Computed maximum atomic spin moment and density of states near the Fermi level across crystals that contain palladium

This table summarizes maximum atomic spin moment and density of states near the Fermi level of 21 crystals that contain palladium, as computed at the PW91 level with FLEUR MaX-R8.1. Geometry relaxation had been carried out with PBEsol before these calculations. Mean atomic mass is derived from composition, not from the calculations.

```
crystal             mean atomic mass (u)  max. spin moment of an atom (μB)  DOS within 0.2 eV of the Fermi level (states/eV per atom)
CoAg4PdSn2 (Pm)                   104.28                             1.134                                                       0.57
VPd3 (I4/mmm)                      92.55                             0.505                                                       0.82
CoPd (Cmmm)                        82.68                             1.924                                                       0.98
FePd (R-3m)                        81.13                             2.886                                                       0.83
FeNi5PdRe (P4/mmm)                 80.24                             3.021                                                       1.32
CoCuPd (P-3m1)                     76.30                             1.774                                                       0.93
Co2Pd (P-6m2)                      74.76                             1.930                                                       0.96
Co2Pd (Immm)                       74.76                             1.802                                                       1.10
Co2Pd (P-3m1)                      74.76                             1.800                                                       0.83
CoNiPd (P3m1)                      74.68                             1.857                                                       1.19
Ni2Pd (P-3m1)                      74.60                             0.751                                                       1.60
Ni2Pd (P-6m2)                      74.60                             0.788                                                       1.96
Fe2Pd (I4/mmm)                     72.70                             2.749                                                       0.81
Fe2Pd (P-6m2)                      72.70                             2.833                                                       1.08
Co3Pd (R-3m)                       70.80                             1.797                                                       1.11
Co3Pd (Cmmm)                       70.80                             1.780                                                       1.16
Fe3Pd (R-3m)                       68.49                             2.758                                                       0.90
FeCo3Ni3Pd (P-4m2)                 64.39                             2.610                                                       1.11
Fe2CoNi4Pd (Pmmm)                  63.98                             2.853                                                       0.62
MnFeNi5Pd (P4/mmm)                 63.83                             3.238                                                       0.73
CoPdB (Ima2)                       58.72                             0.737                                                       0.93
```

Across these crystals, density of states near the Fermi level does not follow maximum atomic spin moment in any evident way. A mean maximum atomic spin moment of 2.869 μB is found for the 8 crystals that contain iron. The remaining crystals average 1.429 μB.